**Computed band gap, ionisation energy and electron affinity for sheets that contain bismuth**

We calculate the band gap, ionisation energy and electron affinity of 7 sheets that contain bismuth with optB88-vdW, using VASP, and collect the values in the table below. The crystal structures come from a prior relaxation with PBE+D3(BJ).

| crystal | form | band gap (eV) | ionisation energy (eV) | electron affinity (eV) |
|---|---|---|---|---|
| InBiSe3 | 2 layers | 0.51 | 5.914 | 5.40 |
| Bi2Se3 | single layer | 0.96 | 6.178 | 5.22 |
| Ta2GaBiSe8 | 2 layers | 0.59 | 5.659 | 5.07 |
| BiIO | single layer | 1.56 | 6.479 | 4.92 |
| Bi2Te3 | 2 layers | 0.56 | 5.233 | 4.67 |
| Bi2S2O | 2 layers | 0.67 | 5.278 | 4.61 |
| BiSbTe3 | 2 layers | 0.46 | 5.036 | 4.58 |

BiIO has the largest band gap in the table, at 1.56 eV, and BiSbTe3 the smallest, at 0.46 eV. The table shows a tendency for the ionisation energy to increase along with the band gap. Bi2S2O departs from this tendency: its band gap is larger than that of InBiSe3 (0.67 eV against 0.51 eV), yet its ionisation energy is lower (5.278 eV against 5.914 eV).